The density and mean nearest-neighbour distance in this table rest on calculations with MACE-MPA-0 in MACE and cover 15 crystals of space group P-3m1 that contain oxygen. The mean atomic mass does not come from the calculations. It follows from the formula. Calculations of this kind do not show whether all of these crystals can be made. Some of them exist only on paper.

| crystal | mean atomic mass (u) | density (g/cm³) | mean nearest-neighbour distance (Å) |
|---|---|---|---|
| Pb4Bi2O9 | 92.7 | 9.0 | 2.2856 |
| LaScO3 | 46.4 | 5.5 | 2.2448 |
| Nb3CO2 | 53.8 | 7.9 | 2.2166 |
| Hf2SnO6 | 63.5 | 9.6 | 2.1923 |
| HfNb2O6 | 51.1 | 7.9 | 2.1747 |
| LuScO3 | 53.6 | 7.5 | 2.1714 |
| NaTi2O3 | 27.8 | 4.4 | 2.1488 |
| MgNiO2 | 28.7 | 4.9 | 2.1211 |
| Ti2NbO6 | 31.6 | 5.3 | 2.0926 |
| Ga2O3 | 37.5 | 5.5 | 1.9628 |
| YbLuAl2O6 | 49.8 | 7.1 | 1.9374 |
| SrZrAl2O6 | 32.9 | 4.4 | 1.9340 |
| Li2ScInO4 | 29.7 | 3.7 | 1.8959 |
| Li2GaInO4 | 32.8 | 4.3 | 1.8796 |
| Ca2SiO4 | 24.6 | 3.0 | 1.8137 |

- The mean nearest-neighbour distance and the density mostly rise together: a larger mean nearest-neighbour distance usually comes with a higher density.
- NaTi2O3 runs against this trend. Its mean nearest-neighbour distance is larger than that of YbLuAl2O6 (2.1488 Å against 1.9374 Å), yet its density is lower (4.4 g/cm³ against 7.1 g/cm³).
- Compare YbLuAl2O6 and SrZrAl2O6. Their mean nearest-neighbour distances almost agree, 1.9374 Å against 1.9340 Å, but their densities differ clearly, 7.1 g/cm³ against 4.4 g/cm³.